Change in volume per atom and distance to the site's neighbours of zinc-doped crystals that contain arsenic, calculated values

We report the change in volume per atom and distance to the site's neighbours of 12 zinc-doped crystals that contain arsenic. Each value was calculated with PBEsol, as implemented in VASP 6.6.1.

```json
[
  {"crystal": "BAs", "crystal structure": "zinc blende", "defect": "Zn-doped, cell of 32 atoms", "change in volume (%)": 3.09, "mean distance to neighbours (Å)": 2.29},
  {"crystal": "In3SbAs2", "crystal structure": "Cm", "defect": "Zn-doped, cell of 24 atoms", "change in volume (%)": -2.25, "mean distance to neighbours (Å)": 2.55},
  {"crystal": "Al3InAsN3", "crystal structure": "P3m1", "defect": "Zn-doped, +3% biaxial strain in the (0001) plane, cell of 32 atoms", "change in volume (%)": -1.45, "mean distance to neighbours (Å)": 2.07},
  {"crystal": "GaIn5As6", "crystal structure": "P-4m2", "defect": "Zn-doped, cell of 48 atoms", "change in volume (%)": -0.20, "mean distance to neighbours (Å)": 2.48},
  {"crystal": "GaB5As6", "crystal structure": "Pmm2", "defect": "Zn-doped, cell of 24 atoms", "change in volume (%)": 3.78, "mean distance to neighbours (Å)": 2.34},
  {"crystal": "In2B2AsP3", "crystal structure": "Pm", "defect": "Zn-doped, cell of 32 atoms", "change in volume (%)": -2.61, "mean distance to neighbours (Å)": 2.31},
  {"crystal": "Ti4As3", "crystal structure": "I-43d", "defect": "Zn-doped, cell of 28 atoms", "change in volume (%)": -0.12, "mean distance to neighbours (Å)": 2.68},
  {"crystal": "Al6Sb3As2P", "crystal structure": "P31m", "defect": "Zn-doped, cell of 36 atoms", "change in volume (%)": -0.68, "mean distance to neighbours (Å)": 2.53},
  {"crystal": "Al2GaAsP2", "crystal structure": "P3m1", "defect": "Zn-doped, cell of 24 atoms", "change in volume (%)": -0.46, "mean distance to neighbours (Å)": 2.40},
  {"crystal": "In2SbAs", "crystal structure": "R3m", "defect": "Zn-doped, cell of 28 atoms", "change in volume (%)": -2.06, "mean distance to neighbours (Å)": 2.55},
  {"crystal": "LaNi2As2", "crystal structure": "P4/nmm", "defect": "Zn-doped, cell of 30 atoms", "change in volume (%)": 1.09, "mean distance to neighbours (Å)": 2.52},
  {"crystal": "Al3Ga2SbAs4", "crystal structure": "R3m", "defect": "Zn-doped, cell of 30 atoms", "change in volume (%)": -0.65, "mean distance to neighbours (Å)": 2.52}
]
```

Ordering the crystals by change in volume per atom does not produce a recognizable trend in the distance to the site's neighbours. Zn-doped GaB5As6 has the largest change in volume per atom in the table, and Zn-doped In2B2AsP3 has the smallest change in volume per atom.